**Germanium vacancies: outward shift of the neighbours and maximum shift of a host atom**

Here are 12 germanium vacancies together with their outward shift of the neighbours and maximum shift of a host atom. These values are calculated, not measured: the method is Tersoff, and the program is LAMMPS.

| crystal | crystal structure | defect | mean outward shift of neighbours (Å) | max. shift of a host atom (Å) |
|---|---|---|---|---|
| Si3Ge2 | R-3m | Ge vacancy (next to 4 Ge), cell of 29 atoms | 0.067 | 0.10 |
| SiGe | Pmm2 | Ge vacancy (site 4 of 4), cell of 23 atoms | 0.089 | 0.11 |
| SiGe15 | P3m1 | Ge vacancy (site 12 of 15), cell of 47 atoms | 0.123 | 0.13 |
| Si3Ge5 | P3m1 | Ge vacancy (site 2 of 5), cell of 31 atoms | 0.128 | 0.14 |
| SiGe2 | Imm2 | Ge vacancy (next to 4 Ge), cell of 29 atoms | 0.126 | 0.14 |
| Si3Ge | P-4m2 | Ge vacancy, cell of 63 atoms | 0.191 | 0.19 |
| Si11Ge3 | Cm | Ge vacancy (site 2 of 3), cell of 55 atoms | 0.169 | 0.19 |
| SiGe7 | Pmm2 | Ge vacancy (site 5 of 5), cell of 31 atoms | 0.162 | 0.21 |
| Si5Ge3 | R3m | Ge vacancy (site 3 of 3), cell of 31 atoms | 0.156 | 0.24 |
| Si2Ge | P-3m1 | Ge vacancy, −1.2% biaxial strain in the (0001) plane, cell of 53 atoms | 0.057 | 0.24 |
| Si5Ge | Imm2 | Ge vacancy, cell of 29 atoms | -0.121 | 0.58 |
| Si5Ge2 | R3m | Ge vacancy (site 2 of 4), cell of 41 atoms | -0.658 | 2.56 |

Plotting outward shift of the neighbours against maximum shift of a host atom for this table would show a scatter without a clear trend. If we sort by outward shift of the neighbours, the Ge vacancy in Si3Ge comes out on top with 0.191 Å and the Ge vacancy in Si5Ge2 ends up last with -0.658 Å.